# Calculated formation energy, net spin moment per atom and density for crystals of space group P-3m1

We calculated formation energy, net spin moment per atom and density for 9 crystals of space group P-3m1. All values come from PBE+D3(BJ) calculations carried out in GPAW.

| crystal | formation energy (eV/atom) | net moment per atom (μB) | density (g/cm³) |
|---|---|---|---|
| VMoS4 | -1.01 | 0.1 | 4.5 |
| V3Se2S4 | -0.89 | 0.2 | 4.8 |
| Ti2VSnSe8 | -0.78 | 0.1 | 5.8 |
| Zr2VSnSe8 | -0.90 | 0.1 | 5.9 |
| VSn2Se6 | -0.41 | 0.1 | 6.0 |
| VReS4 | -0.71 | 0.1 | 6.1 |
| VPtSe4 | -0.47 | 0.2 | 7.8 |
| Hf3V2Te10 | -0.59 | 0.2 | 8.0 |
| ReMoTe4 | -0.04 | 0.1 | 9.1 |

Crystals with a higher density tend to have a higher formation energy as well, though not in every case. The comparison of Hf3V2Te10 with VSn2Se6 runs against the tendency: the density of Hf3V2Te10 is higher (8.0 g/cm³ against 6.0 g/cm³), whereas its formation energy is lower (-0.59 eV/atom against -0.41 eV/atom).